Here are calculated values for 20 films with (100) faces, covering work function and density of states near the Fermi level, obtained with vdW-DF-C09 using SIESTA. The geometries used here come from an earlier relaxation with PBEsol.

| crystal | crystal structure | film | work function (eV) | DOS within 0.2 eV of the Fermi level (states/eV per atom) |
|---|---|---|---|---|
| Pd2Pt3(100) | C2/m | 4.0 Å | 5.3 | 1.491 |
| LaFeSi(100) | P4/nmm | 8.1 Å | 3.0 | 1.265 |
| TaNb(100) | P2_1/m | 8.4 Å | 3.6 | 1.240 |
| NbNi3(100) | I4/mmm | 5.4 Å | 4.3 | 1.142 |
| Ti2Mo2CN(100) | I-4m2 | 6.3 Å | 3.6 | 0.803 |
| NbW8(100) | – | 10 Å, W at the surface | 3.8 | 0.727 |
| NiPtGe(100) | Pmmn | 7.0 Å | 4.8 | 0.700 |
| MnGaNi2(100) | I4/mmm | 5.6 Å | 4.3 | 0.690 |
| Cu3Se2(100) | P-42_1m | 9.4 Å | 5.6 | 0.681 |
| TaNb3V2C6(100) | C2/m | 4.6 Å | 4.2 | 0.668 |
| SrNi2Ge2(100) | I4/mmm | 4.1 Å | 3.4 | 0.614 |
| Al4CuRu(100) | I422 | 11.9 Å | 4.1 | 0.506 |
| TaWSi4(100) | Cmmm | 9.1 Å | 4.2 | 0.505 |
| Ag3Sn(100) | Pmmn | 4.8 Å | 4.4 | 0.474 |
| WP(100) | Pnma | 11.4 Å | 5.0 | 0.458 |
| ZrCuSn2(100) | P4/nmm | 4.1 Å | 4.1 | 0.457 |
| ZrTi5N6(100) | C2/m | 12.8 Å | 3.0 | 0.411 |
| NiSi(100) | Pmmn | 10.4 Å | 4.6 | 0.353 |
| TaCrO4(100) | Cmmm | 12.9 Å | 5.0 | 0.329 |
| Pt2SiGe(100) | Pmma | 4.9 Å | 4.9 | 0.173 |

Looking at the density of states near the Fermi level, the extremes are Pd2Pt3(100) at 1.491 states/eV per atom and Pt2SiGe(100) at 0.173 states/eV per atom. Comparing the work function with the density of states near the Fermi level row by row, no consistent pattern shows up. The mean density of states near the Fermi level is 0.944 states/eV per atom over the 4 crystals that contain niobium and 0.619 states/eV per atom over the others.